Calculated values of density and c/a ratio: crystals of two elements

The table lists the density and c/a ratio of 14 crystals of two elements, calculated with PBE+D3(BJ) in the unnamed plane-wave code.

```
crystal               density (g/cm³)   c/a
Na2S (P-3m1)                      1.9  0.96
PbO (P4/nmm)                      9.1  1.24
SnO (P4/nmm)                      6.4  1.24
SnO (litharge)                    6.4  1.24
PtS2 (CdI2 type)                  8.3  1.30
Ta2N (P-3m1)                     15.7  1.58
MgI2 (CdI2 type)                  4.6  1.66
SnSe2 (2H-MoS2 type)              6.3  3.00
PtSe2 (2H-MoS2 type)              9.7  3.07
GeS2 (2H-MoS2 type)               4.2  3.10
SnS2 (2H-MoS2 type)               4.6  3.31
CdI2 (P-3m1)                      5.7  4.83
InSe (R3m)                        5.5  6.17
Bi2Te3 (tetradymite)              7.9  6.90
```

The density and the c/a ratio do not appear to be related in any consistent way here. In terms of c/a ratio, Bi2Te3 comes top with 6.90 and Na2S bottom with 0.96.